# Calculated Debye temperature and Young's modulus for crystals of space group R3m

We start from a table of 19 crystals of space group R3m. The columns give the Debye temperature and Young's modulus, which were obtained from PET-OMAD-S calculations run in UPET.

| crystal | elastic Debye temperature (K) | Young's modulus (GPa) |
|---|---|---|
| ZrVWC2 | 484 | 279 |
| InCdSbS | 202 | 50 |
| YSc2Ga2N5 | 552 | 210 |
| Al3In2P5 | 382 | 94 |
| GaTlAsP | 247 | 76 |
| CdSnTeSe | 172 | 43 |
| Hf2TiNbN4 | 548 | 363 |
| ZnSiBiAs | 218 | 59 |
| Zn3BeCd3Se7 | 233 | 58 |
| LiGaSe2 | 222 | 40 |
| In4SbP3 | 232 | 59 |
| HfTi3CN3 | 705 | 407 |
| Al4InP5 | 435 | 100 |
| Cd2PCl | 176 | 30 |
| Ti4PdPt3SiSn3 | 311 | 152 |
| Mg4Te2SeS | 218 | 36 |
| GaBSbP | 401 | 134 |
| SnPbTeSe | 162 | 45 |
| Ge2SnN4 | 653 | 328 |

Reading down the Debye temperature column, HfTi3CN3 has the highest value at 705 K, and SnPbTeSe has the lowest at 162 K. Comparing the columns, crystals with a higher Debye temperature mostly have a higher Young's modulus as well.

A departure from this is found for LiGaSe2 and InCdSbS. Although the Debye temperature of LiGaSe2 is higher (222 K versus 202 K), its Young's modulus is lower (40 GPa versus 50 GPa). Compare YSc2Ga2N5 and Hf2TiNbN4. Their Debye temperature is nearly the same (552 K and 548 K), but their Young's modulus differs clearly: 210 GPa against 363 GPa. The mean Debye temperature is 614 K for the 4 crystals that contain nitrogen and 273 K for those that do not.